### How crystals of space group P6_222 compare in elastic constant C11 and lattice parameter c

For 8 crystals of space group P6_222, we calculated the elastic constant C11 and lattice parameter c. The calculations used r2SCAN and were carried out in the unnamed plane-wave code. The calculations did not produce the mean atomic mass. It follows from the formula of each crystal.

| crystal | C11 (GPa) | mean atomic mass (u) | c (Å) |
|---|---|---|---|
| NbPb2 | 148.90 | 169.1 | 7.6237 |
| MoSn2 | 235.30 | 111.1 | 7.4495 |
| NbGe2 | 291.88 | 79.4 | 6.7741 |
| WGe2 | 317.51 | 109.7 | 6.7719 |
| NbSi2 | 368.02 | 49.7 | 6.5788 |
| VSi2 | 400.14 | 35.7 | 6.3201 |
| MoSi2 | 441.25 | 50.7 | 6.5762 |
| WSi2 | 465.88 | 80.0 | 6.6085 |

Look down the table, and a pattern appears. A higher elastic constant C11 generally goes with a smaller lattice parameter c. WSi2 and VSi2 go against this tendency. WSi2 has the higher elastic constant C11, 465.88 GPa against 400.14 GPa. Yet its lattice parameter c is larger, 6.6085 Å against 6.3201 Å. Among the crystals, 4 contain silicon. Their mean elastic constant C11 is 418.82 GPa, compared with 248.40 GPa for the others. The elastic constant C11 spans a range from 148.90 GPa for NbPb2 to 465.88 GPa for WSi2.